# Calculated values: formation energy and lattice parameter a of crystals of space group I4mm that contain chlorine

For 9 crystals of space group I4mm that contain chlorine, the formation energy and lattice parameter a given below were calculated with PET-MAD-S 1.6 using UPET 0.3.1.

```
crystal       formation energy (eV/atom)  a (Å)
Ba3CaCl4F4                        −3.608  6.079
BaCa3Cl4F4                        −3.525  5.704
Cs2InAgClF5                       −2.464  6.657
Cs2PtClF5                         −2.259  6.825
Cs2SnPbBrCl5                      −1.687  7.939
Cs2PtCl5F                         −1.669  7.100
Rb2InAgBrCl5                      −1.608  7.373
Cs2TeICl5                         −1.466  7.767
Rb2SnI4BrCl                       −1.322  8.205
```

The lattice parameter a ranges from 5.704 Å for BaCa3Cl4F4 to 8.205 Å for Rb2SnI4BrCl. Crystals with a larger lattice parameter a generally have a higher formation energy as well. Take Cs2SnPbBrCl5 and Rb2InAgBrCl5. The lattice parameter a of Cs2SnPbBrCl5 is larger, 7.939 Å against 7.373 Å, but its formation energy, −1.687 eV/atom, is lower than that of Rb2InAgBrCl5, −1.608 eV/atom. The mean lattice parameter a is 6.473 Å for the 5 crystals that contain fluorine and 7.821 Å for all other crystals in the table.